The table lists 18 crystals that contain magnesium. For each, the formation energy and Young's modulus come from PBEsol calculations run in GPAW.

| crystal | structure | formation energy (eV/atom) | Young's modulus (GPa) |
|---|---|---|---|
| MgAgF3 | cubic perovskite | -2.420 | 102.98 |
| MgCuSe2 | P-6m2 | -0.551 | 39.51 |
| MgZnCd2Se4 | Pm | -0.743 | 46.59 |
| KMgSb | P4/nmm | -0.596 | 38.47 |
| NaMgF3 | Cmcm | -3.197 | 83.46 |
| MgSnN2 | P3m1 | -0.327 | 148.90 |
| Mg8Si3Sn | Pm-3m | -0.160 | 93.94 |
| KMg2Ga | F-43m | 0.172 | 24.16 |
| MgZnTe2 | P-4m2 | -0.591 | 43.01 |
| BaMgGe | half-Heusler | -0.362 | 23.88 |
| Mg2Si | antifluorite | -0.158 | 109.16 |
| Mg3Te2S | I-4m2 | -0.985 | 34.39 |
| Mg2ZnCdO4 | P4/mmm | -1.889 | 206.83 |
| Mg2Ge | antifluorite | -0.277 | 102.72 |
| Rb2Mg2SbP | P4mm | -0.589 | 40.45 |
| Mg2TeS | P3m1 | -1.068 | 37.19 |
| CsMgSb | P4/nmm | -0.610 | 31.20 |
| MgCu2SeS2 | I-4m2 | -0.531 | 43.98 |

The Young's modulus is highest for Mg2ZnCdO4 (206.83 GPa) and lowest for BaMgGe (23.88 GPa). I see no clear link between the formation energy and the Young's modulus here.